A look at ionisation energy, minimum direct gap and electron affinity in films that contain aluminium

Calculations with HSEsol, run in VASP 6.6.1, supplied the ionisation energy, minimum direct gap and electron affinity of the 12 films that contain aluminium collected in the table below. The structures themselves were not optimized in this step but had already been relaxed with PBEsol.

| crystal | crystal structure | film | ionisation energy (eV) | minimum direct gap (eV) | electron affinity (eV) |
|---|---|---|---|---|---|
| Al2InP3(11-20) | P3m1 | 7.9 Å | 6.1 | 2.247 | 4.064 |
| AlSb(110) | zinc blende | 6.5 Å | 5.3 | 0.865 | 5.029 |
| Al3SbAs2(010) | Imm2 | 12.4 Å | 5.3 | 1.698 | 4.216 |
| YAlN2(11-20) | P3m1 | 6.9 Å | 4.3 | 2.581 | 1.707 |
| Al6SeC3S2(10-10) | P31m | 15.5 Å | 5.2 | 2.256 | 2.963 |
| ScAlAsP(100) | Pmn2_1 | 6.1 Å | 5.1 | 1.496 | 3.640 |
| AlGa2SbAs2(010) | Imm2 | 6.2 Å | 5.2 | 1.053 | 4.775 |
| ScAlN2(110) | P4/mmm | 8.6 Å | 4.3 | 2.552 | 1.766 |
| Sc2AlCu3O6(11-20) | – | 10 Å, Al at the surface | 6.1 | 3.606 | 2.463 |
| AlInSbAs(11-20) | R3m | 8.7 Å | 5.4 | 1.628 | 3.877 |
| AlN(110) | rock salt | 7.2 Å | 5.3 | 1.911 | 3.423 |
| Al2AsP(100) | Pmn2_1 | 7.9 Å | 6.1 | 1.905 | 4.218 |

Of all the crystals listed, Sc2AlCu3O6(11-20) has the largest minimum direct gap, namely 3.606 eV, and AlSb(110) the smallest, namely 0.865 eV. The minimum direct gap and the electron affinity tend to pull in opposite directions: where the minimum direct gap is larger, the electron affinity is usually smaller. Al2AsP(100) and ScAlAsP(100) go against the tendency: Al2AsP(100) has the larger minimum direct gap of the two (1.905 eV against 1.496 eV), while its electron affinity is larger (4.218 eV against 3.640 eV). A mean minimum direct gap of 1.311 eV for the 4 crystals that contain antimony stands against 2.319 eV for all the others.